For 14 crystals of three elements, density, volume per atom and density of states near the Fermi level were calculated with r2SCAN in VASP 6.6.1 and are tabulated below. The mean atomic mass is taken from the formula rather than computed.

<table>
<tr><th>crystal</th><th>density (g/cm³)</th><th>volume per atom (Å³)</th><th>mean atomic mass (u)</th><th>DOS within 0.2 eV of the Fermi level (states/eV per atom)</th></tr>
<tr><td>SrMnPb2 (I4/mmm)</td><td>7.58</td><td>30.503</td><td>139.24</td><td>0.5</td></tr>
<tr><td>HfGa2Ag (P4/mmm)</td><td>10.34</td><td>17.092</td><td>106.45</td><td>0.3</td></tr>
<tr><td>Zr2HfSe6 (P-3m1)</td><td>6.54</td><td>23.538</td><td>92.75</td><td>0.3</td></tr>
<tr><td>Li2AgAu (Heusler)</td><td>8.78</td><td>15.066</td><td>79.68</td><td>0.2</td></tr>
<tr><td>Ta2Nb3P5 (Immm)</td><td>8.08</td><td>16.355</td><td>79.55</td><td>0.6</td></tr>
<tr><td>TiTa2C3 (Immm)</td><td>11.38</td><td>10.844</td><td>74.30</td><td>0.3</td></tr>
<tr><td>Mn6NiIr (P-6m2)</td><td>11.02</td><td>10.937</td><td>72.57</td><td>0.8</td></tr>
<tr><td>Hg2SnF6 (P-62m)</td><td>7.27</td><td>16.087</td><td>70.43</td><td>0.1</td></tr>
<tr><td>Mg2CdAg (Heusler)</td><td>5.81</td><td>19.197</td><td>67.22</td><td>0.3</td></tr>
<tr><td>NiPdSi2 (Pmmn)</td><td>7.14</td><td>12.867</td><td>55.32</td><td>0.3</td></tr>
<tr><td>Al3CuRu (I4mm)</td><td>6.03</td><td>13.520</td><td>49.11</td><td>0.2</td></tr>
<tr><td>Al2TeO2 (I4/mmm)</td><td>5.14</td><td>13.794</td><td>42.71</td><td>0.3</td></tr>
<tr><td>LiCu2Si (Heusler)</td><td>5.81</td><td>11.590</td><td>40.53</td><td>0.2</td></tr>
<tr><td>B3Sb2N5 (R3m)</td><td>6.01</td><td>9.553</td><td>34.60</td><td>0.3</td></tr>
</table>

A larger volume per atom mostly goes with a higher mean atomic mass. An exception: Al2TeO2 has the larger volume per atom (13.794 Å³ against 10.844 Å³ for TiTa2C3) but a lower mean atomic mass (42.71 u against 74.30 u).